## Calculated band gaps for crystals that contain gallium

This table gives 13 crystals that contain gallium with their band gaps, calculated in GPAW with PBE0@PBE. Structures were relaxed beforehand with PBEsol. The mean atomic mass column comes from the formula, not from the calculations.

| crystal | band gap (eV) | mean atomic mass (u) |
|---|---|---|
| AlGa2Sb3 (Cm) | 1.20 | 89 |
| GaInN2 (P-4m2) | 1.97 | 53 |
| Ga2S3 (R-3c) | 2.19 | 47 |
| AlGaIn2Se6 (P1) | 2.38 | 80 |
| GaInO3 (R32) | 3.95 | 47 |
| LiGaS2 (P-4m2) | 4.01 | 35 |
| AlGa7N8 (P3m1) | 4.14 | 39 |
| MgGaInO4 (R3m) | 4.35 | 39 |
| Al2GaN3 (P-3m1) | 4.91 | 28 |
| SrZrGa2O6 (R32) | 5.85 | 41 |
| Sr2TaGaO6 (I4/m) | 6.71 | 52 |
| GaBO3 (R-3c) | 6.82 | 26 |
| Y2AlGaO6 (R3) | 7.52 | 37 |

On the whole, mean atomic mass runs against band gap: the larger the band gap, the lower the mean atomic mass, with exceptions. Sr2TaGaO6 and LiGaS2 go against this: Sr2TaGaO6 has the larger band gap (6.71 eV against 4.01 eV) but the higher mean atomic mass (52 u against 35 u). Mean band gap: 5.87 eV for the 6 crystals that contain oxygen, 2.97 eV for the others. Band gap is largest for Y2AlGaO6 (7.52 eV) and smallest for AlGa2Sb3 (1.20 eV).